### Change in volume per atom and density of states near the Fermi level of point defects in crystals that contain carbon: calculated values

Below are the change in volume per atom and density of states near the Fermi level of 10 point defects in crystals that contain carbon, all calculated with r2SCAN using VASP.

\begin{tabular}{lrrrr}
\hline
crystal & crystal structure & defect & change in volume (\%) & DOS within 0.4 eV of the Fermi level (states/eV per atom) \\
\hline
WC & WC type & P-doped, cell of 36 atoms & 2.220 & 0.12 \\
Si3Ge7C6 & Cm & 8.33\% P & 4.104 & 0.13 \\
NbSi6C7 & R3m & 16.7\% P & -1.405 & 0.19 \\
HfTa2C3 & I4/mmm & 11.1\% Zr & 0.164 & 0.28 \\
TiWC2 & R-3m & Cl-doped, cell of 52 atoms & 2.733 & 0.29 \\
Ta4NbC5 & R-3m & 6.67\% B & 0.540 & 0.31 \\
HfNbAlC & P-3m1 & Zr-doped, cell of 32 atoms & 0.359 & 0.33 \\
Ta2NbC3 & P-6m2 & B-doped, cell of 36 atoms & 0.510 & 0.40 \\
Ti2C & Fd-3m & 12.5\% B & 1.044 & 0.53 \\
Mo2C & Pbcn & 25\% Si & 8.787 & 0.60 \\
\hline
\end{tabular}

In this set, Mo2C with 25% Si has the largest change in volume per atom and NbSi6C7 with 16.7% P the smallest change in volume per atom, with values of 8.787 % and -1.405 %. There is no clear trend linking the density of states near the Fermi level to the change in volume per atom in these results. The 4 crystals that contain niobium have a mean change in volume per atom of 0.001 %, the others a mean of 3.175 %.